This table covers density and volume per atom for 7 crystals that contain platinum. The numbers come from calculations. They were run in VASP with PBE+D4. One column is not computed: the mean atomic mass. It is taken from the formula.

```
crystal   structure  mean atomic mass (u)  density (g/cm³)  volume per atom (Å³)
CePt3B         P4mm                   147            15.28                 16.00
PtSe2     CdI2 type                   118             9.88                 19.78
PtS2      CdI2 type                    86             8.24                 17.41
TiPt3    Cu3Au type                   158            17.55                 14.98
PtP        wurtzite                   113            10.13                 18.52
FePt         P4/mmm                   125            15.30                 13.62
PtSe      rock salt                   137            12.74                 17.86
```

There is an inverse trend here. Where the volume per atom is larger, the density is mostly lower. Not every pair fits. PtP has the larger volume per atom, 18.52 Å³ compared with 17.41 Å³ for PtS2. Its density, 10.13 g/cm³, is higher than the 8.24 g/cm³ of PtS2.

Density depends on two things: mean atomic mass and volume per atom. PtP loses on volume, since its volume per atom is larger. It wins on mass, at 113 u against 86 u for PtS2. The mass wins, so PtP is denser. Among these crystals, PtSe2 has the largest volume per atom. FePt has the smallest one.